A table of density, lattice parameter a and formation energy for crystals of the CsCl type

The table lists the density, lattice parameter a and formation energy of 8 crystals of the CsCl type, all calculated with PBE in VASP 6.6.1.

```
crystal  density (g/cm³)  a (Å)  formation energy (eV/atom)
InBr                 5.0  4.007                      -0.704
AlSn                 5.3  3.569                       0.194
LiPb                 7.9  3.564                      -0.287
InNi                 9.2  3.154                      -0.095
IrRu                16.5  3.088                       0.600
LiMn                 3.5  3.076                       0.455
NiSi                 6.3  2.836                      -0.283
FeSi                 6.6  2.760                      -0.492
```

For these crystals, there is no evident connection between the formation energy and the lattice parameter a.